The table lists 11 point defects in crystals that contain iron with their distance to the site's neighbours and change in volume per atom. All values were calculated with MACE-MPA-0 in MACE 0.3.16.

| crystal | crystal structure | defect | mean distance to neighbours (Å) | change in volume (%) |
|---|---|---|---|---|
| Fe2As | P4/nmm | 25% Ge | 2.50 | −0.288 |
| FeCoPt2 | Cmmm | 25% Ni | 2.69 | −0.075 |
| ScFeO3 | R32 | Pt-doped, cell of 40 atoms | 2.07 | −0.033 |
| MnFe2Co | P2/m | 6.25% Ni | 2.47 | 0.040 |
| Fe2Co3 | I4/mmm | 10% Zn | 2.51 | 0.346 |
| FeNi2O4 | spinel | 25% Mg | 2.06 | 0.650 |
| Fe9Co7 | Pm-3m | Zn-doped, cell of 32 atoms | 2.52 | 0.692 |
| In2FeS4 | spinel | Cl-doped, cell of 28 atoms | 2.35 | 0.909 |
| FeAs2 | Pnnm | Mn-doped, cell of 24 atoms | 2.40 | 1.000 |
| FeNi6Pt | P4/mmm | 8.33% Au | 2.66 | 4.299 |
| AlFe3H | Pm-3m | 25% Cd | 2.68 | 4.420 |

The distance to the site's neighbours and the change in volume per atom show no clear relation in this table. The distance to the site's neighbours is almost equal for FeCoPt2 with 25% Ni (2.69 Å) and AlFe3H with 25% Cd (2.68 Å). The change in volume per atom is −0.075 % for FeCoPt2 with 25% Ni and 4.420 % for AlFe3H with 25% Cd.